Density, mean nearest-neighbour distance and Fermi velocity for a set of crystals that contain tungsten

Given below are density, mean nearest-neighbour distance and Fermi velocity of 11 crystals that contain tungsten, as calculated with r2SCAN using VASP.

```
crystal,structure,density (g/cm³),mean nearest-neighbour distance (Å),mean Fermi velocity (×10⁵ m/s)
TiW,CsCl type,12.1,2.74,4.6
NbW2Mo,P2/m,14.2,2.75,7.8
Ti2PtW,P4/mmm,12.7,2.72,4.2
WMoN2,Imm2,12.5,2.17,6.0
AgW,Cmmm,14.6,2.69,6.1
WSi,WC type,11.9,2.51,5.1
IrW,Cmmm,20.6,2.67,4.1
PtRuW2,Pmm2,18.3,2.73,4.4
Ag3W,Cu3Au type,12.4,2.89,1.8
AgW3,Immm,16.9,2.69,4.3
NbW,Cmmm,13.7,2.79,7.2
```

The highest density is found for IrW (20.6 g/cm³), the lowest for WSi (11.9 g/cm³). No clear relation between the Fermi velocity and the density is seen in this table.